## The maximum zone-centre phonon frequency without LO shift, elastic constant C13 and effective electron mass of crystals that contain lead from calculation

Calculations with PBEsol in CP2K 2026.2 gave the maximum zone-centre phonon frequency without LO shift, elastic constant C13 and effective electron mass for 7 crystals that contain lead, which are tabulated below. Unlike the other columns, the mean atomic mass was derived from the formula rather than calculated.

```json
[
  {"crystal": "SnPb4Te5 (I4/mmm)", "max. phonon at Γ, no LO shift (cm⁻¹)": 109.4, "C13 (GPa)": 3.53, "mean atomic mass (u)": 158.6, "electron mass (mₑ)": 0.119},
  {"crystal": "CdPbTe2 (P3m1)", "max. phonon at Γ, no LO shift (cm⁻¹)": 148.2, "C13 (GPa)": 22.43, "mean atomic mass (u)": 143.7, "electron mass (mₑ)": 0.279},
  {"crystal": "Pb2SbCl (P3m1)", "max. phonon at Γ, no LO shift (cm⁻¹)": 130.4, "C13 (GPa)": 21.09, "mean atomic mass (u)": 142.9, "electron mass (mₑ)": 0.321},
  {"crystal": "CdPbSe2 (P3m1)", "max. phonon at Γ, no LO shift (cm⁻¹)": 179.8, "C13 (GPa)": 29.51, "mean atomic mass (u)": 119.4, "electron mass (mₑ)": 0.322},
  {"crystal": "GePbTeS (R3m)", "max. phonon at Γ, no LO shift (cm⁻¹)": 183.3, "C13 (GPa)": 27.26, "mean atomic mass (u)": 109.9, "electron mass (mₑ)": 0.136},
  {"crystal": "KPb2Br5 (I4/mcm)", "max. phonon at Γ, no LO shift (cm⁻¹)": 141.2, "C13 (GPa)": 10.61, "mean atomic mass (u)": 106.6, "electron mass (mₑ)": 0.467},
  {"crystal": "LuTaPb2O6 (R3)", "max. phonon at Γ, no LO shift (cm⁻¹)": 739.7, "C13 (GPa)": 75.70, "mean atomic mass (u)": 86.6, "electron mass (mₑ)": 1.096}
]
```

The highest elastic constant C13 in the table was found for LuTaPb2O6, at 75.70 GPa, and the lowest for SnPb4Te5, at 3.53 GPa. The elastic constant C13 tended to rise with the maximum zone-centre phonon frequency without LO shift. One deviation concerned GePbTeS and CdPbSe2. Although GePbTeS had the higher maximum zone-centre phonon frequency without LO shift, with 183.3 cm⁻¹ against 179.8 cm⁻¹, its elastic constant C13 (27.26 GPa) was lower than that of CdPbSe2 (29.51 GPa).